## Table of band gaps: crystals that contain scandium

Below are band gaps for 9 crystals that contain scandium. The values come from PBE calculations run in SIESTA. These calculations used structures already relaxed with PBEsol. Mean atomic masses come from the formulas, not from the calculations. These results say nothing about whether each crystal can be made. A few exist only on paper.

```
crystal    structure  band gap (eV)  mean atomic mass (u)
YSc4AlN6          Pm            0.1                 31.65
Sc3InN4        Pm-3m            0.4                 38.21
LaScCdO4        I4mm            1.0                 51.47
ScRu       CsCl type            0.0                 73.01
ScAlInN3        I4mm            0.8                 38.13
ScAlGa2O6         Cm            3.3                 30.74
ScAlO3        I4/mcm            2.8                 23.99
YScN2           P3m1            0.0                 40.47
ScTaB2        Pmn2_1            0.0                 61.88
```

Mean atomic mass and band gap tend to move in opposite directions. A higher mean atomic mass usually comes with a smaller band gap. The tendency does not always hold. For LaScCdO4, the mean atomic mass is higher than for YSc4AlN6 (51.47 u against 31.65 u), and still its band gap is larger (1.0 eV against 0.1 eV). Of the crystals listed, 3 contain oxygen. For them the band gap averages 2.4 eV. The remaining crystals average 0.2 eV.